## Table of effective electron mass and mean nearest-neighbour distance for crystals that contain gallium

VASP 6.6.1 calculations at the AM05 level provide the effective electron mass and mean nearest-neighbour distance listed here for 7 crystals that contain gallium.

```
crystal     structure  electron mass (mₑ)  mean nearest-neighbour distance (Å)
Al3GaOs2           C2                0.54                                2.573
AlGaIn2Se4         Pm                0.24                                2.503
GaAlAs2         P-4m2                0.07                                2.459
Ga2CuPS2        I-4m2                0.13                                2.302
ScAlGa2O6          R3                0.38                                1.927
AlGa2N3          P3m1                0.21                                1.917
GaBPN            P3m1                0.24                                1.773
```

With 0.54 mₑ, Al3GaOs2 has the largest effective electron mass listed, while GaAlAs2 has the smallest at 0.07 mₑ. In these data, mean nearest-neighbour distance and effective electron mass do not appear to be related in any clear way.